Minimum direct gaps of crystals that contain antimony from calculation

The minimum direct gaps in this table belong to 8 crystals that contain antimony and result from calculations with HSE12 in VASP 6.6.1. The structures come from an earlier relaxation with r2SCAN, not with the method used here. The column with the mean atomic mass follows from the formula and does not depend on the calculations.

```
crystal    structure  mean atomic mass (u)  minimum direct gap (eV)
GaSbO4          C2/m                  42.6                     3.85
NaLi2Sb      Heusler                  39.7                     2.65
KMgSb         P4/nmm                  61.7                     2.09
B3Sb2As         P3m1                  58.5                     2.03
NaMgSb        P4/nmm                  56.4                     1.93
RbMgSb        P4/nmm                  77.2                     1.89
CsMgSb        P4/nmm                  93.0                     1.61
Ga2In5Sb7        R3m                 111.8                     0.35
```

GaSbO4 has the largest minimum direct gap in the table, 3.85 eV, and Ga2In5Sb7 has the smallest, 0.35 eV. The minimum direct gap and the mean atomic mass mostly move in opposite directions: where the minimum direct gap is larger, the mean atomic mass is usually lower.

The tendency breaks for KMgSb and NaMgSb. With 2.09 eV against 1.93 eV, the minimum direct gap of KMgSb is larger, yet its mean atomic mass (61.7 u) is higher than that of NaMgSb (56.4 u). Down one group, the minimum direct gap follows no steady trend: NaMgSb 1.93 eV, KMgSb 2.09 eV, RbMgSb 1.89 eV, CsMgSb 1.61 eV.